Work function, density of states near the Fermi level, mean nearest-neighbour distance and surface energy for a set of films with (100) faces

For 7 films with (100) faces, the work function, density of states near the Fermi level, mean nearest-neighbour distance and surface energy were calculated with AM05, using SIESTA. The values are given in the table below.

```
crystal        crystal structure   film  work function (eV)  DOS within 0.2 eV of the Fermi level (states/eV per atom)  mean nearest-neighbour distance (Å)  surface energy (J/m²)
WO2(100)                  rutile  7.5 Å                5.91                                                       0.35                               1.9393                    1.7
HfPtSi2(100)              Pmn2_1  4.1 Å                4.39                                                       0.42                               2.4947                    1.5
InNi2Sb(100)              Pmn2_1  5.7 Å                4.32                                                       0.64                               2.5473                    1.4
ZnAl4Cu(100)                I422  6.2 Å                4.14                                                       0.27                               2.5114                    1.3
LaNi2Ge2(100)             I4/mmm  8.3 Å                3.62                                                       0.67                               2.4577                    1.5
Y2AlNi2(100)                Immm  8.3 Å                3.12                                                       0.87                               2.5644                    1.7
La2Bi(100)                I4/mmm  4.6 Å                2.05                                                       2.05                               3.2911                    0.9
```

WO2(100) is found to have the largest work function in the table (5.91 eV), while La2Bi(100) has the smallest (2.05 eV). A larger work function tends to go with a lower density of states near the Fermi level in this table. An exception is found in HfPtSi2(100) and ZnAl4Cu(100): HfPtSi2(100) has the larger work function of the two (4.39 eV against 4.14 eV), yet its density of states near the Fermi level is higher than that of ZnAl4Cu(100) (0.42 states/eV per atom against 0.27 states/eV per atom).